Entries: 13 crystals that contain tungsten. For each, minimum direct gap and mean nearest-neighbour distance as calculated with PBE+D3(BJ) (unnamed code).

| crystal | minimum direct gap (eV) | mean nearest-neighbour distance (Å) |
|---|---|---|
| WTeSe (Pnma) | 0.9 | 2.60 |
| W2TeSe3 (P-3m1) | 1.0 | 2.57 |
| W4Se7S (Pm) | 1.1 | 2.50 |
| WMo3Se6S2 (Cm) | 1.2 | 2.47 |
| WMoSe4 (P-6m2) | 1.3 | 2.53 |
| W2Mo2SeS7 (Pm) | 1.3 | 2.41 |
| WTeS (Cm) | 1.4 | 2.50 |
| W3MoS8 (Pmm2) | 1.4 | 2.40 |
| WMoS4 (Pmma) | 1.4 | 2.40 |
| WO2 (P6_3/mmc) | 1.5 | 2.05 |
| WMoS4 (C2/m) | 1.6 | 2.40 |
| WMoS4 (Pm) | 1.6 | 2.40 |
| WSeS (R3m) | 1.8 | 2.45 |

Range of minimum direct gap: from 0.9 eV for WTeSe to 1.8 eV for WSeS. Where the mean nearest-neighbour distance is larger, the minimum direct gap is mostly smaller. Counterexample: mean nearest-neighbour distance of WSeS is larger than that of W3MoS8 (2.45 Å, 2.40 Å), yet the minimum direct gap of WSeS is larger (1.8 eV, 1.4 eV).